Each row is one of 16 films with (11-20) faces, and the columns give the mean nearest-neighbour distance and surface energy. The numbers are calculated, using Stillinger-Weber as implemented in LAMMPS.

```
crystal              crystal structure    film  mean nearest-neighbour distance (Å)  surface energy (J/m²)
Hg3TeS2(11-20)                    P3m1   6.6 Å                                2.581                   0.53
Cd4Te2SeS(11-20)                   R3m  11.0 Å                                2.648                   0.64
Cd2TeS(11-20)                      R3m   8.7 Å                                2.598                   0.66
Zn3Cd2Te3Se2(11-20)                R3m   8.7 Å                                2.576                   0.69
ZnHg2SeS2(11-20)                  P3m1   8.3 Å                                2.468                   0.69
CdHgSeS(11-20)                     R3m   8.6 Å                                2.559                   0.70
Zn5Te4Se(11-20)                    R3m   8.5 Å                                2.584                   0.73
Zn3Te2Se(11-20)                   P3m1   8.4 Å                                2.548                   0.75
ZnCdSe2(11-20)                    P3m1  10.3 Å                                2.493                   0.83
ZnHgS2(11-20)                      R3m   8.1 Å                                2.391                   0.87
Cd4SeS3(11-20)                    P3m1  10.6 Å                                2.536                   0.87
Zn5TeSe2S2(11-20)                  R3m   8.1 Å                                2.415                   0.90
ZnCdSeS(11-20)                    P3m1   8.1 Å                                2.425                   0.93
Zn3CdSe2S2(11-20)                 P3m1  10.0 Å                                2.409                   0.93
Zn3Cd2SeS4(11-20)                  R3m   7.9 Å                                2.407                   0.99
Zn4HgS5(11-20)                     R3m   7.7 Å                                2.358                   1.04
```

Roughly speaking, the crystals with the higher surface energy are the ones with the smaller mean nearest-neighbour distance, though there are exceptions. Zn3Te2Se(11-20) and ZnHg2SeS2(11-20) go against the trend. Zn3Te2Se(11-20) has the higher surface energy of the two (0.75 J/m² versus 0.69 J/m²), but its mean nearest-neighbour distance of 2.548 Å is larger than the 2.468 Å we get for ZnHg2SeS2(11-20).

The same thing happens with ZnCdSeS(11-20) and ZnHgS2(11-20). ZnCdSeS(11-20) has a higher surface energy than ZnHgS2(11-20) (0.93 J/m² versus 0.87 J/m²), and still its mean nearest-neighbour distance is larger, 2.425 Å compared with 2.391 Å. The mean nearest-neighbour distance spans from 2.358 Å for Zn4HgS5(11-20) up to 2.648 Å for Cd4Te2SeS(11-20).